Mean nearest-neighbour distance, energy above the bulk and layer spacing of sheets that contain tungsten: calculated values

Listed below are 10 sheets that contain tungsten with their mean nearest-neighbour distance, energy above the bulk and layer spacing, calculated in GPAW at the r2SCAN+D3(BJ) level.

```
crystal        form  mean nearest-neighbour distance (Å)  energy above the bulk (J/m²)  layer spacing (Å)
WMoTe4     2 layers                                2.733                          0.44              7.118
WMoTe2Se2  2 layers                                2.611                          0.46              6.797
WTeSe      3 layers                                2.598                          0.49              6.689
WAsBr      2 layers                                2.575                          0.79              6.868
HfWSe4     2 layers                                2.572                          0.43              6.457
WSe2       2 layers                                2.529                          0.47              6.547
NbWTe2S2   2 layers                                2.522                          0.54              6.442
WTeS       2 layers                                2.520                          0.63              6.715
W3MoSeS7   2 layers                                2.412                          0.46              6.277
WS2        2 layers                                2.405                          0.47              6.218
```

Of all entries, WMoTe4 has the largest layer spacing (7.118 Å) and WS2 the smallest layer spacing (6.218 Å). The mean nearest-neighbour distance and the layer spacing tend to rise together: where the mean nearest-neighbour distance is larger, the layer spacing is mostly larger as well. Compared with WTeS, HfWSe4 has a larger mean nearest-neighbour distance (2.572 Å against 2.520 Å) but a layer spacing that is smaller (6.457 Å against 6.715 Å). This pair runs against the tendency. Splitting the table gives 4 crystals that contain sulfur, with a mean layer spacing of 6.413 Å. The other crystals average 6.746 Å.